Maximum shift of a host atom and outward shift of the neighbours for point defects in crystals that contain cadmium

Listed: 13 point defects in crystals that contain cadmium, with their maximum shift of a host atom and outward shift of the neighbours from LDA calculations in CP2K.

| crystal | crystal structure | defect | max. shift of a host atom (Å) | mean outward shift of neighbours (Å) |
|---|---|---|---|---|
| CdO | rock salt | O vacancy, cell of 31 atoms | 0.03 | -0.03 |
| CdPb3Te2Se2 | R-3m | Pb-on-Cd antisite, cell of 32 atoms | 0.11 | 0.11 |
| CaCdO2 | P4/mmm | O vacancy (next to 4 Ca and 2 Cd), cell of 31 atoms | 0.12 | 0.02 |
| CdPbTe2 | R-3m | Pb-on-Cd antisite, cell of 28 atoms | 0.12 | 0.11 |
| CdHg2S3 | P3m1 | Hg vacancy (site 1 of 2), cell of 23 atoms | 0.24 | -0.19 |
| Mg4ZnCdO6 | P2/m | O vacancy (site 2 of 4), cell of 23 atoms | 0.29 | -0.04 |
| CdTe | zinc blende | Cd vacancy, cell of 31 atoms | 0.32 | -0.32 |
| Al2CdSnO6 | P-3m1 | O vacancy (next to 3 Al), cell of 29 atoms | 0.34 | -0.05 |
| ZnCd5Te3Se3 | Cm | Cd vacancy (site 1 of 5), cell of 35 atoms | 0.47 | -0.24 |
| CdS | wurtzite | S vacancy, cell of 35 atoms | 0.64 | -0.31 |
| ZnCd3S4 | Cm | S vacancy (site 1 of 4), cell of 31 atoms | 0.68 | -0.06 |
| Cd3HgTe2Se2 | P3m1 | Te vacancy (next to 1 Cd and 3 Hg), cell of 31 atoms | 0.76 | -0.40 |
| Cd4SeS3 | P3m1 | S vacancy (site 3 of 3), cell of 31 atoms | 0.76 | -0.25 |

Average maximum shift of a host atom of the 4 crystals that contain sulfur: 0.58 Å. Of the others: 0.28 Å. In most cases, the crystal with the larger outward shift of the neighbours has the smaller maximum shift of a host atom. The S vacancy in ZnCd3S4 and the Cd vacancy in CdTe go against this. The S vacancy in ZnCd3S4 has the larger outward shift of the neighbours (-0.06 Å against -0.32 Å), yet its maximum shift of a host atom is larger: 0.68 Å against 0.32 Å.